Calculations with MACE-MPA-0 in MACE gave the shear modulus and Poisson's ratio of 9 crystals that contain copper, which are listed in the table.

```
crystal       structure  shear modulus (GPa)  Poisson's ratio
Cu2SnBi           P-6m2                20.95             0.35
CuCl        zinc blende                 9.36             0.38
NiCu2Ag          P4/mmm                48.00             0.33
Co3Cu        Cu3Au type                88.85             0.29
CoCuRu             P3m1                91.13             0.30
Ni2CuIr          I4/mmm                93.52             0.31
CoCuAgRh             P1                47.42             0.35
CuAgAu4Sn6         P3m1                14.99             0.39
Cu3AuO2            R-3m                 4.54             0.47
```

The Poisson's ratio mostly fell as the shear modulus rose across the table. Ni2CuIr and Co3Cu went against this tendency. Ni2CuIr had the higher shear modulus (93.52 GPa against 88.85 GPa), yet its Poisson's ratio (0.31) was higher than that of Co3Cu (0.29). The 3 crystals that contain cobalt had a mean shear modulus of 75.80 GPa. The others had a mean of 31.89 GPa.